### Computed volume per atom, formation energy and density for a set of crystals of space group C2

Using VASP with PBEsol, I calculated the volume per atom, formation energy and density of 8 crystals of space group C2, and these are the values. Unlike the other columns, the mean atomic mass follows directly from the formula.

| crystal | mean atomic mass (u) | volume per atom (Å³) | formation energy (eV/atom) | density (g/cm³) |
|---|---|---|---|---|
| NbVAg6O8 | 57 | 14.391 | -1.16 | 6.6 |
| Zr2Si3Ge | 57 | 16.561 | -0.65 | 5.7 |
| Si3Sn3N8 | 39 | 12.077 | -0.44 | 5.4 |
| Al8Cu3Ir | 50 | 14.774 | -0.31 | 5.6 |
| Ga2In4Sb3P3 | 88 | 27.558 | -0.14 | 5.3 |
| ZnCu3SiSn3P8 | 56 | 20.221 | -0.07 | 4.6 |
| In2Ag2Te3S | 108 | 30.422 | -0.26 | 5.9 |
| ZrHfTi4N6 | 45 | 10.138 | -1.92 | 7.4 |

- Of all entries, ZnCu3SiSn3P8 shows the highest formation energy, at -0.07 eV/atom, while the lowest formation energy belongs to ZrHfTi4N6, at -1.92 eV/atom.
- Most crystals with a higher density have a lower formation energy.
- An exception to this tendency: In2Ag2Te3S has a density of 5.9 g/cm³, above the 5.4 g/cm³ of Si3Sn3N8, but its formation energy (-0.26 eV/atom) is higher than that of Si3Sn3N8 (-0.44 eV/atom).